# Computed change in volume per atom and maximum atomic spin moment for a set of point defects in crystals that contain iron

This table collects the change in volume per atom and maximum atomic spin moment of 8 point defects in crystals that contain iron. The values come from PBE calculations carried out in GPAW 26.7.0.

\begin{tabular}{lrrrr}
\hline
crystal & crystal structure & defect & change in volume (\%) & max. spin moment of an atom (μB) \\
\hline
AlFe & CsCl type & Sn-doped, cell of 32 atoms & 1.67 & 0.9 \\
FeTeSe & Pmn2\_1 & 25\% Mn & 1.33 & 1.4 \\
TiFe2 & P6\_3/mmc & 12.5\% Mo & 3.47 & 1.7 \\
LaFe4P12 & Im-3 & 25\% Mn & 1.79 & 1.8 \\
LuFe2 & cubic Laves & 25\% Cu & 2.45 & 1.9 \\
YFe2 & cubic Laves & Lu-doped, cell of 24 atoms & -0.57 & 2.0 \\
Fe & bcc & Ag-doped, cell of 32 atoms & 2.67 & 2.4 \\
NaFeO2 & C2/m & Ag-doped, cell of 32 atoms & 1.29 & 3.8 \\
\hline
\end{tabular}

The change in volume per atom and the maximum atomic spin moment show no evident connection here.